# A survey of crystals of space group R-3m: computed transverse speed of sound, elastic constant C12 and Young's modulus

The table below collects the transverse speed of sound, elastic constant C12 and Young's modulus of 12 crystals of space group R-3m, all of which were calculated at the PET-OMAD-S level with UPET 0.3.1.

| crystal | transverse speed of sound (km/s) | C12 (GPa) | Young's modulus (GPa) |
|---|---|---|---|
| AlInBi2 | 1.379 | 28 | 43 |
| TlBiTe2 | 1.459 | 19 | 45 |
| CsBiSe2 | 1.583 | 15 | 40 |
| CuAg3Ru4 | 2.404 | 216 | 180 |
| BaSiF6 | 2.436 | 38 | 69 |
| TaW6Mo | 2.455 | 204 | 289 |
| Al3Cu | 2.498 | 50 | 69 |
| GaCuO2 | 2.971 | 88 | 149 |
| TaNbCN | 3.634 | 185 | 389 |
| Y2ScInN4 | 4.023 | 100 | 253 |
| Al2CS | 5.946 | 56 | 285 |
| AlB12C2 | 8.216 | 113 | 405 |

- The highest transverse speed of sound in the set belongs to AlB12C2 (8.216 km/s), and the lowest to AlInBi2 (1.379 km/s).
- Taken together, the entries show the Young's modulus growing with the transverse speed of sound in most cases, so that a higher transverse speed of sound mostly goes with a higher Young's modulus.
- One pair that goes against it is Al3Cu and CuAg3Ru4. Although Al3Cu has the higher transverse speed of sound, 2.498 km/s compared with 2.404 km/s, its Young's modulus of 69 GPa is lower than the 180 GPa of CuAg3Ru4.
- A further exception is found in GaCuO2 and TaW6Mo: GaCuO2 has the higher transverse speed of sound (2.971 km/s against 2.455 km/s), yet its Young's modulus of 149 GPa is lower than the 289 GPa of TaW6Mo.